## Results for net spin moment per atom and band gap of crystals that contain sodium

For 7 crystals that contain sodium, the net spin moment per atom and band gap were calculated with SCAN using VASP 6.6.1, and the values are given below. All calculations were performed on structures previously relaxed with PBEsol. The values of mean atomic mass were obtained from the formula, not from the calculations.

| crystal | structure | mean atomic mass (u) | net moment per atom (μB) | band gap (eV) |
|---|---|---|---|---|
| NaFeO2 | P4_12_12 | 28 | 1.250 | 1.098 |
| NaLiMn3Te4 | Cm | 78 | 1.667 | 0.361 |
| NaVS2 | R3m | 35 | 0.500 | 0.216 |
| NaTiBrN | R3m | 41 | 0.250 | 0.000 |
| NaRu3Si2 | P6/mmm | 64 | 0.381 | 0.000 |
| NaMo2O4 | spinel | 40 | 0.707 | 0.000 |
| NaSr6LiIr2O12 | R32 | 51 | 0.000 | 0.000 |

Of all entries, NaLiMn3Te4 has the largest net spin moment per atom, at 1.667 μB, while NaSr6LiIr2O12 has the smallest, at 0.000 μB. A tendency is seen for the net spin moment per atom to rise with the band gap: a larger band gap mostly goes with a larger net spin moment per atom. Against the trend, a larger band gap is found for NaFeO2 than for NaLiMn3Te4 (1.098 eV and 0.361 eV), whereas the net spin moment per atom of NaFeO2 is smaller: 1.250 μB, compared with 1.667 μB.